**Comparing densities of states at the Fermi level across crystals that contain nickel**

Below are 6 crystals that contain nickel. Their densities of states at the Fermi level come from calculations with PW91 in FLEUR. The relaxation of the structures was done beforehand, with PBEsol. The column with the mean atomic mass needs no calculation. The formula is enough to find it.

| crystal | structure | DOS at the Fermi level (states/eV per atom) | mean atomic mass (u) |
|---|---|---|---|
| FeNi | CsCl type | 1.466 | 57 |
| FeNi4Pt3 | I4/mmm | 1.143 | 109 |
| NiRu | CsCl type | 1.089 | 80 |
| MnNi | CsCl type | 0.810 | 57 |
| ScNi | CsCl type | 0.662 | 52 |
| Ti2NiSe2S2 | C2/m | 0.327 | 54 |

FeNi has the highest density of states at the Fermi level in the table, at 1.466 states/eV per atom. Ti2NiSe2S2 has the lowest density of states at the Fermi level, at 0.327 states/eV per atom. There is a trend in the table. Crystals with a higher density of states at the Fermi level tend to have a higher mean atomic mass. Compare FeNi with NiRu. The density of states at the Fermi level is higher for FeNi (1.466 states/eV per atom) than for NiRu (1.089 states/eV per atom). But the mean atomic mass of FeNi (57 u) is lower than that of NiRu (80 u).